### Outward shift of the neighbours, gap between filled and empty levels and maximum shift of a host atom of point defects in crystals that contain selenium: calculated values

For 10 point defects in crystals that contain selenium, the outward shift of the neighbours, gap between filled and empty levels and maximum shift of a host atom were computed at the PBE level with VASP 6.6.1. The values are given in the table.

| crystal | crystal structure | defect | mean outward shift of neighbours (Å) | gap between filled and empty levels (eV) | max. shift of a host atom (Å) |
|---|---|---|---|---|---|
| ZnCd2TeSe2 | P3m1 | Se vacancy (next to 3 Cd and 1 Zn), cell of 23 atoms | -0.09 | 1.02 | 1.1 |
| Sn4Pb2Se3S3 | Pm | Sn vacancy (site 1 of 4), cell of 23 atoms | 0.09 | 0.00 | 0.3 |
| SnPbSe2 | P4/nmm | Sn-on-Pb antisite, cell of 32 atoms | -0.04 | 0.11 | 0.1 |
| ScSb3Te4Se2 | – | Te-on-Se antisite (3-fold site), sheet, cell of 20 atoms | 0.11 | 0.81 | 0.2 |
| CuBiSeO | P4/nmm | Cu vacancy, cell of 31 atoms | -0.02 | 0.00 | 0.1 |
| Mg3HgSe2S2 | Pmm2 | S-on-Se antisite (next to 2 Hg and 2 Mg), cell of 32 atoms | -0.09 | 1.39 | 0.1 |
| Pb3Te2Se | P-3m1 | Pb vacancy (next to 3 Se and 3 Te), cell of 23 atoms | 0.05 | 0.00 | 0.2 |
| Hg2SeS | P3m1 | Se vacancy, −3% biaxial strain in the (0001) plane, cell of 35 atoms | -0.32 | 0.21 | 0.7 |
| Zn2Cd3HgSe6 | P3m1 | Cd vacancy (site 3 of 3), cell of 35 atoms | -0.20 | 0.00 | 0.2 |
| CdPbTeSe | R3m | Te-on-Se antisite, −0.5% biaxial strain in the (0001) plane, cell of 28 atoms | 0.10 | 0.07 | 0.1 |

Within this set of crystals, the gap between filled and empty levels showed no clear dependence on the outward shift of the neighbours. The 4 crystals that contain lead had a mean gap between filled and empty levels of 0.04 eV, compared with 0.57 eV for the others.